# Calculated band gaps of crystals that contain tellurium

For 9 crystals that contain tellurium, the band gaps have been calculated with PBEsol, using PySCF. The results are collected in the table below. The structures used here were relaxed beforehand with PBE. The mean atomic mass is included for reference. It is obtained from the formula and does not depend on the calculations.

| crystal | band gap (eV) | mean atomic mass (u) |
|---|---|---|
| Sn3Te2 (P2_1/m) | 0.000 | 122.3 |
| Sn4Te2SeS5 (Cm) | 0.000 | 80.8 |
| MoTeS (F-43m) | 0.000 | 85.2 |
| EuTe (rock salt) | 0.000 | 139.8 |
| GePb3Te4 (P4/mmm) | 0.530 | 150.6 |
| PbTe (rock salt) | 0.713 | 167.4 |
| Ga2CdTe4 (I-4) | 0.955 | 108.9 |
| AlCuTe2 (I-42d) | 0.959 | 86.4 |
| BaTe (rock salt) | 1.411 | 132.5 |

The data do not show any evident connection between the band gap and the mean atomic mass.